**Mean nearest-neighbour distance and surface energy of films that contain nitrogen**

The table lists the mean nearest-neighbour distance and surface energy of 8 films that contain nitrogen, calculated with MACE-MPA-0 in MACE.

```
crystal,crystal structure,film,mean nearest-neighbour distance (Å),surface energy (J/m²)
Hf2CN(110),P4/mmm,6.9 Å,2.2490,1.77
ZrN(110),rock salt,11.3 Å,2.2385,2.41
Hf5CN4(001),I4/m,6.8 Å,2.2298,1.54
Ti2AlN(11-20),P6_3/mmc,5.9 Å,2.1770,2.17
Ti2NbN3(010),Immm,4.3 Å,2.1250,1.42
ZnGeN2(100),Pna2_1,13.8 Å,1.8939,1.51
ZnSiN2(11-20),R3m,9.2 Å,1.7711,0.94
SiGeN2O(001),P2_1,9.6 Å,1.7088,1.41
```

Of all crystals listed, ZrN(110) has the highest surface energy (2.41 J/m²), while ZnSiN2(11-20) has the lowest surface energy (0.94 J/m²). A larger mean nearest-neighbour distance generally goes with a higher surface energy, although not in every case. Hf2CN(110) and ZrN(110) run against this tendency. Hf2CN(110) has the larger mean nearest-neighbour distance of the two (2.2490 Å against 2.2385 Å), yet its surface energy is lower (1.77 J/m² against 2.41 J/m²). Hf2CN(110) and ZrN(110) match closely in mean nearest-neighbour distance (2.2490 Å, 2.2385 Å) but not in surface energy (1.77 J/m², 2.41 J/m²).